The table covers 6 crystals of space group Fm-3m that contain oxygen. Its columns give the maximum zone-centre phonon frequency without LO shift, minimum optical phonon frequency and lattice parameter a, computed with SevenNet-0+D3(BJ) in SevenNet.

```
crystal    max. phonon at Γ, no LO shift (cm⁻¹)  min. optical phonon at Γ (cm⁻¹)  a (Å)
NaCeTi2O6                                   846                          -201.06  7.733
Ba2ZrTiO6                                   776                           111.59  8.230
Ba2ScNbO6                                   772                            89.74  8.280
Ba2NbAlO6                                   748                           127.47  8.023
Ba2TaAsO6                                   735                          -261.16  8.327
Ba2TiPbO6                                   681                            63.22  8.308
```

Crystals with a higher maximum zone-centre phonon frequency without LO shift tend to have a smaller lattice parameter a. The rule is not strict. Ba2ZrTiO6 and Ba2NbAlO6 break the pattern. With 776 cm⁻¹ against 748 cm⁻¹, Ba2ZrTiO6 has the higher maximum zone-centre phonon frequency without LO shift. Its lattice parameter a of 8.230 Å is larger than the 8.023 Å of Ba2NbAlO6. Of all the crystals here, Ba2TaAsO6 has the largest lattice parameter a: 8.327 Å. At the other end sits NaCeTi2O6, with 7.733 Å.

Read the minus signs with care. A negative entry here is an imaginary frequency, and it tells us that the structure is unstable as it stands.